# Worked example: outward shift of the neighbours and maximum gap near the Fermi level of antimony vacancies

The table below lists the outward shift of the neighbours and maximum gap near the Fermi level of 11 antimony vacancies, all calculated with r2SCAN in the unnamed plane-wave code.

\begin{tabular}{lrrrr}
\hline
crystal & crystal structure & defect & mean outward shift of neighbours (Å) & max. gap near the Fermi level (eV) \\
\hline
Ga6Sb2AsP3 & C2 & Sb vacancy, cell of 47 atoms & -0.489 & 0.748 \\
Al4GaSb5 & Imm2 & Sb vacancy (next to 3 Al and 1 Ga), cell of 49 atoms & -0.412 & 0.242 \\
Al3Sb2P & Imm2 & Sb vacancy, cell of 29 atoms & -0.232 & 0.781 \\
NiSbO3 & R3 & Sb vacancy (site 2 of 2), cell of 39 atoms & 0.002 & 1.314 \\
Sr2GaSbO6 & I4/m & Sb vacancy, cell of 39 atoms & 0.072 & 2.460 \\
K2NbSbO6 & Pmm2 & Sb vacancy, cell of 39 atoms & 0.099 & 1.460 \\
ScNiSb & half-Heusler & Sb vacancy, cell of 47 atoms & 0.130 & 0.218 \\
SrSb2O6 & P-31m & Sb vacancy, cell of 26 atoms & 0.153 & 2.114 \\
NbSbO4 & Pna2\_1 & Sb vacancy, cell of 47 atoms & 0.217 & 1.789 \\
FeSbO4 & I-4m2 & Sb vacancy, cell of 35 atoms & 0.222 & 0.326 \\
PbSb2S3O3 & Cm & Sb vacancy, cell of 26 atoms & 0.520 & 0.770 \\
\hline
\end{tabular}

If we sort the crystals by outward shift of the neighbours, the maximum gap near the Fermi level values come out in no recognisable order. Splitting the table helps here. The 7 crystals that contain oxygen average 1.462 eV in maximum gap near the Fermi level, while the rest average 0.497 eV.